### Table of volume per atom and density for crystals that contain gallium

Using UPET and PET-OMat-S, the volume per atom and density were calculated for 11 crystals that contain gallium, as listed in the table below. Keep in mind that the mean atomic mass comes straight from the formula, not from the calculations.

\begin{tabular}{lrrr}
\hline
crystal & mean atomic mass (u) & volume per atom (Å³) & density (g/cm³) \\
\hline
AlGa2P3 (R3) & 43 & 20.90 & 3.4 \\
GaAl3N4 (Cm) & 26 & 10.91 & 3.9 \\
LiGaAs2O7 (C2) & 31 & 11.86 & 4.3 \\
GaSiN2 (P6\_3/mmc) & 31 & 11.73 & 4.5 \\
AlGaBN3 (Pm) & 25 & 9.29 & 4.5 \\
Ga2In2AsP3 (Pm) & 67 & 24.26 & 4.6 \\
CaGa2 (P6\_3/mmc) & 60 & 21.57 & 4.6 \\
Ga3As2P (Pmm2) & 65 & 22.79 & 4.7 \\
ZrGa8 (I4/mmm) & 72 & 18.34 & 6.5 \\
YGa2InN4 (Cm) & 50 & 12.29 & 6.7 \\
GaAuSeS (R3m) & 94 & 19.32 & 8.1 \\
\hline
\end{tabular}

The highest density belongs to GaAuSeS, and the lowest to AlGa2P3. In general, where the density is higher, the mean atomic mass is higher too, with some exceptions. AlGaBN3 and AlGa2P3 go against this: AlGaBN3 has a density of 4.5 g/cm³ and AlGa2P3 one of 3.4 g/cm³, but the mean atomic mass is 25 u for AlGaBN3 and 43 u for AlGa2P3, so that of AlGaBN3 is lower. Compared with AlGaBN3, AlGa2P3 has heavier atoms, yet it is less dense. That is because each of its atoms has more space, 20.90 Å³ against 9.29 Å³. Density is mean atomic mass over volume per atom, and here the volume term wins. For the 3 crystals that contain aluminium, the mean density is 3.9 g/cm³, while the other crystals average 5.5 g/cm³.